# Mean nearest-neighbour distance and formation energy for a set of crystals that contain sodium

Calculations with HSE06, carried out in VASP, yielded the mean nearest-neighbour distance and formation energy of the 9 crystals that contain sodium shown in the table. Calculations of this kind do not show whether all of these crystals can be made, and some of them exist only on paper.

| crystal | structure | mean nearest-neighbour distance (Å) | formation energy (eV/atom) |
|---|---|---|---|
| CsNa2P | Heusler | 3.2795 | -0.1857 |
| Na3P | ReO3 type | 2.7393 | -0.2616 |
| NaAlCd2Te4 | I-42m | 2.7294 | -0.6903 |
| Na2AlGaTe4 | Pc | 2.7408 | -0.7654 |
| Na3AsSe4 | I-43m | 2.5857 | -0.8009 |
| Na2CdSnSe3S | Cm | 2.5608 | -0.8354 |
| Na2ZnSnSe3S | Cm | 2.5649 | -0.8443 |
| NaAl2AgSe4 | I-4 | 2.4840 | -0.9744 |
| Na2AlGaS4 | I-4 | 2.3887 | -1.2022 |

In most cases, the formation energy is higher where the mean nearest-neighbour distance is larger. One departure is seen for Na2AlGaTe4, whose mean nearest-neighbour distance of 2.7408 Å is larger than the 2.7393 Å of Na3P, while its formation energy of -0.7654 eV/atom is lower than the -0.2616 eV/atom of Na3P. The formation energy ranges from -1.2022 eV/atom for Na2AlGaS4 to -0.1857 eV/atom for CsNa2P. Nearly equal mean nearest-neighbour distance (2.7393 Å for Na3P, 2.7408 Å for Na2AlGaTe4) does not imply similar formation energy here, as the values of -0.2616 eV/atom and -0.7654 eV/atom show.